**Computed maximum zone-centre phonon frequency without LO shift, Debye temperature and Young's modulus of crystals that contain cadmium**

For 16 crystals that contain cadmium I calculated the maximum zone-centre phonon frequency without LO shift, Debye temperature and Young's modulus with SevenNet-0, running the calculations in SevenNet 0.13.0. The results are in the table that follows.

| crystal | max. phonon at Γ, no LO shift (cm⁻¹) | elastic Debye temperature (K) | Young's modulus (GPa) |
|---|---|---|---|
| TiCdSO2 (P4/mmm) | 427.81 | 517.82 | 190 |
| HfCdSi2O7 (C2) | 1005.23 | 455.66 | 148 |
| TaCdO3 (cubic perovskite) | 491.42 | 330.67 | 129 |
| CdSnO3 (R32) | 586.31 | 358.87 | 121 |
| Mg3Zn2CdO6 (Pm) | 569.21 | 422.20 | 104 |
| AlInCdO4 (R3m) | 614.96 | 349.59 | 97 |
| CaMg2CdO4 (Cm) | 509.42 | 364.75 | 72 |
| Mg6Cd2CN (P4/mmm) | 530.64 | 340.43 | 70 |
| MgZnCd2S4 (R3m) | 336.68 | 260.71 | 52 |
| Zn2Cd2SeS3 (R3m) | 290.88 | 236.83 | 52 |
| Li2CdSnS4 (I-42m) | 319.13 | 248.51 | 40 |
| ScCd (CsCl type) | 132.53 | 177.15 | 36 |
| CaMg2CdSe4 (Cm) | 258.03 | 204.78 | 35 |
| In4CdSb4S (R3m) | 250.68 | 153.08 | 31 |
| Cd4Te2SeS (Pm) | 225.59 | 145.73 | 28 |
| CsCdI3 (cubic perovskite) | 80.48 | 126.06 | 22 |

The maximum zone-centre phonon frequency without LO shift ranges from 80.48 cm⁻¹ for CsCdI3 to 1005.23 cm⁻¹ for HfCdSi2O7. A higher Debye temperature usually goes with a higher maximum zone-centre phonon frequency without LO shift here. The tendency does not hold for TiCdSO2 and AlInCdO4. The Debye temperature of TiCdSO2 is 517.82 K and that of AlInCdO4 is 349.59 K, but the maximum zone-centre phonon frequency without LO shift of TiCdSO2, 427.81 cm⁻¹, is lower than the 614.96 cm⁻¹ of AlInCdO4. If I take the 7 crystals that contain oxygen, their maximum zone-centre phonon frequencies without LO shift average 600.62 cm⁻¹. For the rest of the table the average is 269.40 cm⁻¹.